### Computed distance to the site's neighbours and substitution energy across point defects in crystals that contain sulfur

The table lists distance to the site's neighbours and substitution energy for 16 point defects in crystals that contain sulfur, all calculated with PET-OMAD-S in UPET.

| crystal | crystal structure | defect | mean distance to neighbours (Å) | substitution energy (eV) |
|---|---|---|---|---|
| Ta3NbS8 | – | As-doped, sheet, cell of 36 atoms | 2.62 | 2.15 |
| ZnS | wurtzite | P-doped, cell of 36 atoms | 2.27 | 2.01 |
| Pt3Bi2S2 | I2_13 | B-doped, cell of 28 atoms | 2.03 | 1.97 |
| Ta4SeS | P4mm | Br-doped, cell of 24 atoms | 2.83 | 1.66 |
| TiS | WC type | Cl-doped, cell of 54 atoms | 2.47 | 1.42 |
| MgHgS2 | Cm | Zn-doped, cell of 32 atoms | 2.34 | 1.23 |
| Zn2Cd2SeS3 | P3m1 | Hg-doped, cell of 32 atoms | 2.55 | 1.13 |
| LaMo6S8 | R-3 | Br-doped, cell of 30 atoms | 2.65 | 0.93 |
| MgCu2SiS4 | Pmn2_1 | Ge-doped, cell of 32 atoms | 2.24 | 0.91 |
| ZrSiS | P4/nmm | Ti-doped, −2.4% biaxial strain in the (001) plane, cell of 24 atoms | 2.65 | 0.73 |
| ZnCu2GeS4 | I-4 | Ga-doped, cell of 32 atoms | 2.31 | 0.58 |
| TaPbS2 | P6_3/mmc | Bi-doped, cell of 32 atoms | 2.87 | 0.12 |
| NaLuS2 | R-3m | K-doped, cell of 28 atoms | 2.97 | 0.05 |
| Cd3GeS4 | R3m | In-doped, cell of 32 atoms | 2.69 | −0.48 |
| Cu10Hg2Sb4S13 | I-42m | Zn-doped, cell of 29 atoms | 2.34 | −0.61 |
| Zr4Al2CS | P-3m1 | N-doped, cell of 32 atoms | 2.28 | −2.17 |

Of all entries, K-doped NaLuS2 shows the largest distance to the site's neighbours (2.97 Å) and B-doped Pt3Bi2S2 the smallest (2.03 Å). No clear trend links the substitution energy to the distance to the site's neighbours here. Although P-doped ZnS and N-doped Zr4Al2CS are close in distance to the site's neighbours, at 2.27 Å and 2.28 Å, their substitution energies of 2.01 eV and −2.17 eV are well apart.

Neutral defects only, with energies taken relative to the pure elements as the source and sink of atoms.